### Single layers: mean nearest-neighbour distance and band gap

Below are LDA results for 13 single layers. The calculations were run in SIESTA and give the mean nearest-neighbour distance and band gap of each crystal.

| crystal | mean nearest-neighbour distance (Å) | band gap (eV) |
|---|---|---|
| TaMoSe2S2 | 2.4488 | 0.000 |
| InSbTe2Se | 2.8858 | 0.257 |
| InSb3Te3Se3 | 2.8372 | 0.506 |
| In2Te5 | 2.8072 | 1.080 |
| Sc2ZnS4 | 2.3782 | 0.000 |
| SnBi2Te4 | 3.0788 | 0.790 |
| NbWS4 | 2.4052 | 0.000 |
| GaAuSeS | 2.4193 | 0.000 |
| V2TeSeS2 | 2.4016 | 0.000 |
| ZrTeSe | 2.7326 | 0.000 |
| GaSbTe3 | 2.8756 | 0.000 |
| Au2TeSe2 | 2.6709 | 0.000 |
| GaIn2Te4 | 2.7593 | 0.000 |

Crystals with a larger band gap tend to have a larger mean nearest-neighbour distance. The trend is not strict. Compare In2Te5 with InSbTe2Se. The band gap is 1.080 eV for In2Te5 and 0.257 eV for InSbTe2Se. The mean nearest-neighbour distance, however, is 2.8072 Å for In2Te5 and 2.8858 Å for InSbTe2Se, so that of In2Te5 is smaller. Of all crystals listed, SnBi2Te4 has the largest mean nearest-neighbour distance (3.0788 Å). Sc2ZnS4 has the smallest mean nearest-neighbour distance (2.3782 Å).